## Ionisation energy, electron affinity and energy above the bulk across sheets that contain selenium

We calculate the ionisation energy, electron affinity and energy above the bulk of 8 sheets that contain selenium with r2SCAN+D3(BJ), using GPAW, and collect the results below.

| crystal | form | ionisation energy (eV) | electron affinity (eV) | energy above the bulk (J/m²) |
|---|---|---|---|---|
| HfSnSe2S2 | 2 layers | 6.42 | 6.25 | 0.31 |
| SnSe2 | 2 layers | 6.30 | 5.27 | 0.30 |
| HfSn2Se5S | 2 layers | 6.27 | 5.55 | 0.30 |
| Bi2TeSe2 | 3 layers | 5.78 | 4.74 | 0.32 |
| NbSeSBr2 | 2 layers | 5.73 | 4.39 | 0.27 |
| Pt2Se3S | 2 layers | 5.36 | 4.69 | 0.45 |
| Sb4Te3Se3 | single layer | 5.24 | 4.46 | 0.32 |
| BiSbTe2Se | 2 layers | 5.13 | 4.42 | 0.31 |

The ionisation energy and the electron affinity mostly increase together across the table. Compare NbSeSBr2 and Sb4Te3Se3. The ionisation energy of NbSeSBr2 is higher, 5.73 eV against 5.24 eV, yet its electron affinity of 4.39 eV is smaller than the 4.46 eV of Sb4Te3Se3.

HfSnSe2S2 tops the table in ionisation energy with 6.42 eV. BiSbTe2Se sits at the bottom with 5.13 eV. The mean ionisation energy is 6.33 eV over the 3 crystals that contain tin and 5.45 eV over the others.